# Table of calculated minimum optical phonon frequency and volume per atom for crystals that contain copper

The minimum optical phonon frequency and volume per atom reported here for 11 crystals that contain copper are calculated values. They were obtained with GPAW 26.7.0, using PBE. The mean atomic mass depends only on the chemical formula and is therefore not a result of the calculations.

| crystal | structure | min. optical phonon at Γ (cm⁻¹) | mean atomic mass (u) | volume per atom (Å³) |
|---|---|---|---|---|
| CuAuHgI4 | P222 | 19 | 138.39 | 37.5 |
| LiCuHgI4 | P222 | 32 | 111.24 | 37.0 |
| LiIn4Cu | I422 | 57 | 88.29 | 21.1 |
| NaCuI2 | P4/mmm | -78 | 85.08 | 28.5 |
| Cu2Te | antifluorite | 91 | 84.90 | 19.6 |
| InCuSe2 | P-4m2 | 52 | 84.08 | 25.4 |
| CuInS2 | P3m1 | 45 | 60.62 | 22.0 |
| Al4CuIr | I422 | 124 | 60.62 | 15.4 |
| Cu3Si | Cu3Au type | 130 | 54.68 | 12.2 |
| Al4CuRu | I422 | 140 | 45.42 | 15.5 |
| KCuH3 | cubic perovskite | 181 | 21.13 | 10.4 |

The minimum optical phonon frequency is highest for KCuH3 (181 cm⁻¹) and lowest for NaCuI2 (-78 cm⁻¹). Where the volume per atom is larger, the minimum optical phonon frequency is mostly lower. One deviation from the trend is found when CuAuHgI4 is compared with NaCuI2: with a larger volume per atom (37.5 Å³ against 28.5 Å³), CuAuHgI4 nevertheless has a minimum optical phonon frequency that is higher (19 cm⁻¹ against -78 cm⁻¹). The mean minimum optical phonon frequency amounts to -9 cm⁻¹ for the 3 crystals that contain iodine and to 102 cm⁻¹ for all other crystals in the table.

Negative entries in the phonon frequency table correspond to imaginary frequencies. A structure with such frequencies is not stable in this form.